### Crystals of four elements: effective electron mass and elastic constant C11

The table lists the effective electron mass and elastic constant C11 of 13 crystals of four elements, calculated with PBEsol in GPAW 26.7.0. We take the mean atomic mass from the chemical formula. No calculation is needed for it.

```
crystal,mean atomic mass (u),electron mass (mₑ),C11 (GPa)
ScTaSi2O8 (I-4m2),34,1.64,418.89
TiZnCu2S4 (I-42m),46,1.08,107.38
Rb2ScInSe4 (I-42m),81,0.54,41.10
Lu2YScO6 (R3),58,0.51,282.79
SrAlGaSe4 (P4/nbm),71,0.30,53.78
Rb2AlInSe4 (I-42m),79,0.24,40.99
CaAgTeF (P4/nmm),74,0.21,101.77
CaZnTeSe (P3m1),78,0.13,51.78
ZnGaInSe4 (I-4),81,0.11,59.01
MgCdHgS3 (P3m1),72,0.11,89.18
MgZnCd2O4 (P3m1),47,0.10,139.95
In4SeC2S (I-4),74,0.05,117.71
Ga2CdSiAs4 (I-42m),72,0.03,104.90
```

Of all entries, ScTaSi2O8 has the highest elastic constant C11, at 418.89 GPa, and Rb2AlInSe4 the lowest elastic constant C11, at 40.99 GPa. Crystals with a higher elastic constant C11 mostly have a lower mean atomic mass. Compare In4SeC2S with SrAlGaSe4: the elastic constant C11 is 117.71 GPa for In4SeC2S and 53.78 GPa for SrAlGaSe4, while the mean atomic mass is 74 u and 71 u. So the crystal with the higher elastic constant C11 here has the higher mean atomic mass. Crystals that contain oxygen, 3 in this table, reach a mean elastic constant C11 of 280.54 GPa, while the others average 76.76 GPa.